**Maximum atomic spin moments for a set of crystals of space group P4/mmm that contain palladium**

This table contains maximum atomic spin moments of 11 crystals of space group P4/mmm that contain palladium. The values come from PBE calculations run in FLEUR MaX-R8.1. Mean atomic mass is given for reference and is fixed by the formula of each crystal.

```
crystal     mean atomic mass (u)  max. spin moment of an atom (μB)
MnNi6Pd                    64.19                               3.3
FePd                       81.13                               3.0
CoPd                       82.68                               2.0
MnNi5Pd6                   82.24                               3.8
Ni2PdPt                   104.72                               0.8
CoNi2Pd                    70.68                               1.9
FePdIr6                   164.45                               2.5
Fe2CoNi8Pd                 62.22                               2.9
MnPd                       80.68                               4.0
Fe5Co4Pd                   62.14                               2.9
Al2Ni9Pd                   57.39                               0.5
```

Of all entries, MnPd shows the largest maximum atomic spin moment (4.0 μB) and Al2Ni9Pd the smallest (0.5 μB). Maximum atomic spin moment and mean atomic mass show no consistent connection in these data. Separating the 3 crystals that contain manganese from the others gives mean maximum atomic spin moments of 3.7 μB and 2.1 μB, respectively.